For 7 crystals of four elements, the table gives the mean nearest-neighbour distance, formation energy, minimum direct gap and basal-plane lattice thermal conductivity at 300 K as calculated in VASP at the r2SCAN level.

```
crystal	structure	mean nearest-neighbour distance (Å)	formation energy (eV/atom)	minimum direct gap (eV)	basal-plane lattice thermal conductivity at 300 K (W/(m K))
CaAlPO	P6_3mc	2.052	-2.152	3.49	15
SrMg2AsP	P3m1	2.736	-1.155	2.49	7
BaMg2AsP	P3m1	2.776	-1.139	2.08	6
CaMg2AsP	P3m1	2.689	-1.138	2.69	7
NaLi2LaSb2	P-3m1	2.934	-1.019	1.22	4
MgZn2TeSe2	P3m1	2.522	-0.858	1.00	8
Rb2Mg2SbP	P4mm	3.035	-0.725	1.60	3
```

There is a tendency for the mean nearest-neighbour distance to be smaller when the basal-plane lattice thermal conductivity at 300 K is higher. CaAlPO has the highest basal-plane lattice thermal conductivity at 300 K in the table, 15 W/(m K), and Rb2Mg2SbP has the lowest basal-plane lattice thermal conductivity at 300 K, 3 W/(m K).